Here we have calculated the ionisation energy and mean nearest-neighbour distance for 14 films with (110) faces, using PBEsol as the method and GPAW as the program, and collected the results in a table.

```
crystal        crystal structure                    film  ionisation energy (eV)  mean nearest-neighbour distance (Å)
RbI(110)               CsCl type                  18.5 Å                    4.98                                3.743
Pb3Te2Se(110)             I4/mmm                  12.7 Å                    4.58                                2.977
CaSe(110)              rock salt                   8.3 Å                    4.48                                2.834
MgTe2(110)                  Pa-3                   5.0 Å                    4.95                                2.780
InSb(110)            zinc blende                   4.6 Å                    4.82                                2.776
CdTe(110)            zinc blende                  11.6 Å                    5.23                                2.767
GeSnTeSe(110)               P4mm                  11.8 Å                    4.37                                2.671
InAgSe2(110)               I-42d                  10.7 Å                    5.62                                2.562
ZnSe2(110)                  Pa-3                   8.8 Å                    5.19                                2.429
ZnS(110)                       –  10 Å, S at the surface                    6.02                                2.278
SiS2(110)                  I-42d                   7.6 Å                    6.70                                2.074
BAs(110)             zinc blende                  11.8 Å                    5.12                                2.041
BP(110)              zinc blende                   6.4 Å                    5.77                                1.909
SiGeO4(110)               C222_1                   5.0 Å                    8.48                                1.672
```

There is a clear inverse trend between the mean nearest-neighbour distance and the ionisation energy. On the whole, the crystals with a larger mean nearest-neighbour distance show a lower ionisation energy. We should not expect the rule to hold for every pair. For RbI(110) and GeSnTeSe(110), the mean nearest-neighbour distance values are 3.743 Å and 2.671 Å, so RbI(110) has the larger one, but the ionisation energy values are 4.98 eV and 4.37 eV, and the ionisation energy of RbI(110) is higher.